### Calculated density and volume per atom for crystals that contain gallium

We calculated the density and volume per atom of 13 crystals that contain gallium with PBE, using VASP 6.6.1, and the results are collected in the table. The mean atomic mass comes straight from the formula and is not an outcome of the calculations.

| crystal | structure | mean atomic mass (u) | density (g/cm³) | volume per atom (Å³) |
|---|---|---|---|---|
| NaGaSi2O6 | C2/c | 24.49 | 3.7 | 10.9 |
| GaAlN2 | Cm | 31.18 | 4.6 | 11.2 |
| ScGaN2 | C2 | 35.67 | 5.5 | 10.7 |
| Ga3In4BN8 | Pm | 49.46 | 6.3 | 13.0 |
| Al3GaBAs5 | R3m | 53.61 | 4.0 | 22.0 |
| AlGaIn2P4 | Fmm2 | 56.28 | 4.0 | 23.5 |
| Ti4Ga2FeCo5 | Amm2 | 56.79 | 7.3 | 13.0 |
| Ga4As2PN | Pm | 59.21 | 5.0 | 19.8 |
| GaIn5As2N4 | Cm | 70.81 | 6.2 | 18.9 |
| Al3Ga3Co2Pt2 | Pm | 79.81 | 8.8 | 15.1 |
| AlGaCu2Te4 | I-4 | 91.77 | 5.4 | 28.2 |
| Mg3GaAu3Sb | R3m | 106.91 | 8.5 | 20.8 |
| LaGa3Te4 | I422 | 107.31 | 6.3 | 28.3 |

As a rule, though not a strict one, the crystals with a higher mean atomic mass are also those with a larger volume per atom. The tendency does not always hold. For Al3Ga3Co2Pt2 the mean atomic mass is 79.81 u, for Al3GaBAs5 it is 53.61 u. The volume per atom of Al3Ga3Co2Pt2 is 15.1 Å³, which is smaller than the 22.0 Å³ of Al3GaBAs5.

A second exception concerns GaIn5As2N4 and AlGaIn2P4. GaIn5As2N4 has the higher mean atomic mass, 70.81 u against 56.28 u, yet its volume per atom is smaller than that of AlGaIn2P4, 18.9 Å³ against 23.5 Å³. Among the crystals, 5 contain nitrogen. Their mean volume per atom is 14.7 Å³, whereas that of the others is 20.2 Å³. Compare Mg3GaAu3Sb with LaGa3Te4. The mean atomic mass is almost equal (106.91 u against 107.31 u), while the volume per atom is 20.8 Å³ for the one and 28.3 Å³ for the other.